### On the effective hole mass, effective electron mass and mean nearest-neighbour distance of crystals that contain chlorine

This section turns to 9 crystals that contain chlorine, whose effective hole mass, effective electron mass and mean nearest-neighbour distance were computed with PBE as implemented in the unnamed code and are listed in the table that follows.

```
crystal              hole mass (mₑ)  electron mass (mₑ)  mean nearest-neighbour distance (Å)
CsTlCl3 (Fm-3m)                 0.6               0.328                                2.955
Ba2CaCl6 (I4/mmm)               2.1               0.444                                2.871
Na4MgTe2BrCl (I4mm)             0.5               0.316                                2.819
CsInCl3 (Fm-3m)                 0.7               0.348                                2.890
SrCl2 (fluorite)                1.1               0.387                                3.049
CsAu3SbCl (P3m1)                0.3               0.216                                2.779
Cs2InTlCl6 (R3m)                0.6               0.203                                2.881
CuCl (wurtzite)                 0.9               0.223                                2.332
CaPb2Cl6 (I4/mmm)               2.2               0.765                                2.791
```

There is a general tendency for the effective hole mass to increase along with the effective electron mass: a larger effective electron mass usually goes together with a larger effective hole mass. An exception can be seen in CsTlCl3 compared with CuCl, since CsTlCl3 has a larger effective electron mass (0.328 mₑ as opposed to 0.223 mₑ) but a smaller effective hole mass (0.6 mₑ as opposed to 0.9 mₑ). The largest effective hole mass in the table is found for CaPb2Cl6, namely 2.2 mₑ, and the smallest for CsAu3SbCl, namely 0.3 mₑ.